What follows is a set of 8 sheets that contain indium, with the band gap and mean nearest-neighbour distance of each worked out by calculation with PBEsol in VASP 6.6.1.

```
crystal      band gap (eV)  mean nearest-neighbour distance (Å)
InSb3Te2Se4            0.5                                 2.82
In6Te3Se2S             1.4                                 2.68
Ga2In2Te3Se            1.6                                 2.65
In2O                   0.0                                 2.41
Al2In2SeS3             2.2                                 2.36
Ga3InS4                2.2                                 2.35
InFeCl2O2              0.0                                 2.18
Cr3InCl4O4             0.9                                 2.11
```

The mean nearest-neighbour distance and the band gap show no clear relation to each other here.